The table lists the effective electron mass and band gap of 14 crystals of four elements, calculated with r2SCAN in VASP. Crystal structures were relaxed beforehand with PBEsol. Mean atomic mass is determined by the formula and was not computed.

```
crystal                mean atomic mass (u)  electron mass (mₑ)  band gap (eV)
LaScAl2O6 (I-42m)                        33                1.29          3.529
Sc2InBN4 (P2/m)                          34                0.33          0.660
LaSc2AlO6 (P-3m1)                        35                0.86          3.559
Sc2AlInN4 (P2/m)                         36                0.52          1.841
Na2La2Ti3O10 (I4/mmm)                    37                0.63          2.544
KLaTi2O6 (Pmm2)                          37                0.65          2.260
Li2TaNbO6 (P4/m)                         38                0.47          2.483
ZnAlInO4 (R3m)                           39                0.28          2.411
Na2TaNbO6 (R3)                           42                0.64          3.071
GaInCu2O4 (P-3m1)                        47                0.47          0.794
AlGaAg2O4 (Pc)                           47                0.32          0.930
Y2ScInN4 (C2/m)                          49                0.36          1.331
Sc2SnPbO6 (R3)                           51                0.78          2.735
Cs2InTlH6 (Fm-3m)                        59                0.41          0.387
```

Among the listed crystals, effective electron mass is largest for LaScAl2O6 (1.29 mₑ) and smallest for ZnAlInO4 (0.28 mₑ). Crystals with a larger band gap tend to have a larger effective electron mass. ZnAlInO4 deviates from this trend: its band gap (2.411 eV) exceeds that of GaInCu2O4 (0.794 eV), yet its effective electron mass (0.28 mₑ) is smaller than that of GaInCu2O4 (0.47 mₑ). Band gap is almost the same for LaScAl2O6 and LaSc2AlO6 (3.529 eV, 3.559 eV), whereas their effective electron mass values are 1.29 mₑ and 0.86 mₑ. Mean effective electron mass: 0.86 mₑ for the 4 crystals that contain lanthanum, 0.46 mₑ for the rest.